Below are 6 crystals that contain aluminium with their Young's modulus, elastic constant C33, elastic constant C13 and elastic constant C12. Each value was calculated in the unnamed plane-wave code with HSE12s.

```
crystal     structure  Young's modulus (GPa)  C33 (GPa)  C13 (GPa)  C12 (GPa)
Al3NiAg2       P4/mmm                    107        113      82.35         71
Al4Co2RhRu     I4/mmm                    363        416     116.84        113
Al4Co2AgRu     I4/mmm                    279        274     125.97        100
AlGaCu2O4        R-3m                    194        565      95.63         92
AlGaAg2O4        R-3m                    152        497      73.49         96
AlGaAu2O4        R-3m                    195        524     110.23        108
```

- Crystals with a higher Young's modulus mostly have a higher elastic constant C12 as well. There are exceptions.
- Al4Co2AgRu is an exception. Its Young's modulus is higher than that of AlGaAu2O4 (279 GPa against 195 GPa). Yet its elastic constant C12 is lower: 100 GPa against 108 GPa.
- Among these crystals, the elastic constant C12 of Al4Co2RhRu is highest, at 113 GPa. The elastic constant C12 of Al3NiAg2 is lowest, at 71 GPa.